This table covers 19 point defects in crystals that contain silicon. The maximum gap near the Fermi level and distance to the site's neighbours shown for each were calculated with PBEsol, with VASP 6.6.1 as the code.

\begin{tabular}{lrrrr}
\hline
crystal & crystal structure & defect & max. gap near the Fermi level (eV) & mean distance to neighbours (Å) \\
\hline
Si5GeN8 & Pm & B-doped, cell of 28 atoms & 3.959 & 1.61 \\
SiCO4 & C222\_1 & Al-doped, cell of 24 atoms & 6.202 & 1.73 \\
SiO2 & rutile & 6.25\% H & 3.946 & 1.84 \\
Si3Ge3N8 & P3 & Al-doped, cell of 28 atoms & 3.572 & 1.85 \\
SiGeO4 & Pmn2\_1 & 12.5\% N & 1.512 & 1.86 \\
SiGeN2O & Cc & 16.7\% Ga & 3.514 & 1.87 \\
SiC & P6\_3mc & 6.25\% N & 1.674 & 1.92 \\
SiGe5N8 & R-3m & Ga-doped, cell of 28 atoms & 2.277 & 1.93 \\
Si5SnC6 & P3m1 & Ge-doped, cell of 48 atoms & 0.663 & 1.97 \\
Si5Ge & P2/m & 10\% B & 0.223 & 2.08 \\
Si2GeSn3N8 & Pm & Bi-doped, cell of 28 atoms & 0.352 & 2.16 \\
ZrSiC2 & P6\_3mc & 25\% Sc, +1\% biaxial strain in the (0001) plane & 0.663 & 2.17 \\
Si3N4 & I-43d & Ce-doped, cell of 28 atoms & 1.377 & 2.17 \\
SnSiO4 & Cmmm & F-doped, cell of 24 atoms & 1.196 & 2.20 \\
Si4SnC5 & I-4 & P-doped, cell of 40 atoms & 1.360 & 2.20 \\
TiSiC2 & P3m1 & As-doped, cell of 48 atoms & 0.963 & 2.34 \\
Si7Ge & R3m & Ga-doped, cell of 32 atoms & 0.268 & 2.38 \\
Si & diamond & Ge-doped, cell of 32 atoms & 0.458 & 2.39 \\
SiGe & zinc blende & Al-doped, cell of 32 atoms & 0.407 & 2.45 \\
\hline
\end{tabular}

Looking at the distance to the site's neighbours, Al-doped SiGe comes out on top with 2.45 Å, and B-doped Si5GeN8 comes last with 1.61 Å. As a rule of thumb for this table, the larger the maximum gap near the Fermi level, the smaller the distance to the site's neighbours, although the trend is not strict. One exception is As-doped TiSiC2 compared with Si5Ge with 10% B: As-doped TiSiC2 has the larger maximum gap near the Fermi level of the two (0.963 eV against 0.223 eV), yet its distance to the site's neighbours is larger (2.34 Å against 2.08 Å). Likewise, Ce-doped Si3N4 has a larger maximum gap near the Fermi level than Ge-doped Si5SnC6 (1.377 eV vs. 0.663 eV) but a distance to the site's neighbours that is larger (2.17 Å vs. 1.97 Å). The mean distance to the site's neighbours is 1.90 Å for the group of 5 crystals that contain oxygen, against 2.12 Å outside that group.